Band gap and surface energy for a set of films with (010) faces

Listed here are 12 films with (010) faces with their band gap and surface energy, calculated with r2SCAN in VASP 6.6.1.

| crystal | crystal structure | film | band gap (eV) | surface energy (J/m²) |
|---|---|---|---|---|
| CaH2(010) | Pnma | 3.6 Å | 4.09 | 0.61 |
| CaF2(010) | Pmc2_1 | 12.5 Å | 6.44 | 0.79 |
| LuScAlN3(010) | Imm2 | 9.0 Å | 1.02 | 1.08 |
| PtSi(010) | Pnma | 3.6 Å | 0.00 | 1.22 |
| ZrGa2(010) | Cmmm | 19.2 Å | 0.00 | 1.26 |
| Ti2N2O(010) | Cc | 5.1 Å | 1.94 | 1.48 |
| HfTi4N5(010) | Immm | 6.4 Å | 0.00 | 1.51 |
| WP2(010) | C2/m | 9.4 Å | 0.00 | 1.86 |
| TiTaSi4(010) | Amm2 | 7.1 Å | 0.00 | 1.87 |
| HfTiSi2(010) | P2_1/m | 7.4 Å | 0.00 | 1.95 |
| ScInN2(010) | C2/m | 4.8 Å | 0.00 | 2.52 |
| NbW(010) | Cmmm | 4.5 Å | 0.00 | 2.82 |

The surface energy is highest for NbW(010) and lowest for CaH2(010). In general, a larger band gap goes with a lower surface energy, with some exceptions. An exception is Ti2N2O(010). Its band gap is larger than that of PtSi(010) (1.94 eV against 0.00 eV), but its surface energy is higher: 1.48 J/m² against 1.22 J/m².